### Maximum atomic spin moment, band gap on the k-point mesh and formation energy computed for crystals that contain oxygen

This table contains calculated values of the maximum atomic spin moment, band gap on the k-point mesh and formation energy for 10 crystals that contain oxygen. The calculations were made with PBE+U in VASP. Zero stands for any gap under 0.1 eV.

```
crystal              max. spin moment of an atom (μB)  gap on the k-point mesh (eV)  formation energy (eV/atom)
Sr4Mn6WO16 (I-4m2)                                3.9                           0.0                      -2.348
Ca2LaMn4O8 (Amm2)                                 4.4                           0.0                      -2.458
Sr3V2WO9 (P6_3/mmc)                               1.8                           0.4                      -2.838
Mn2BO4 (P2_1/c)                                   4.6                           0.6                      -2.359
K2Na4MnO5 (Cmcm)                                  3.1                           0.7                      -1.556
LiYMn3O8 (P3m1)                                   3.1                           1.3                      -2.340
Sr3V4O9 (C2)                                      1.9                           1.6                      -2.745
Ni2As2O7 (C2/m)                                   1.8                           2.6                      -1.543
RbFeGe3O8 (C2)                                    4.2                           3.0                      -2.057
GdSClO4 (P2_1/c)                                  6.8                           4.5                      -2.631
```

No clear relation between the formation energy and the band gap on the k-point mesh is seen in this table. A similar formation energy does not imply a similar band gap on the k-point mesh: K2Na4MnO5 and Ni2As2O7 have -1.556 eV/atom and -1.543 eV/atom but 0.7 eV and 2.6 eV. Whether all of these crystals can be made is not shown by calculations of this kind. Some of them exist only on paper.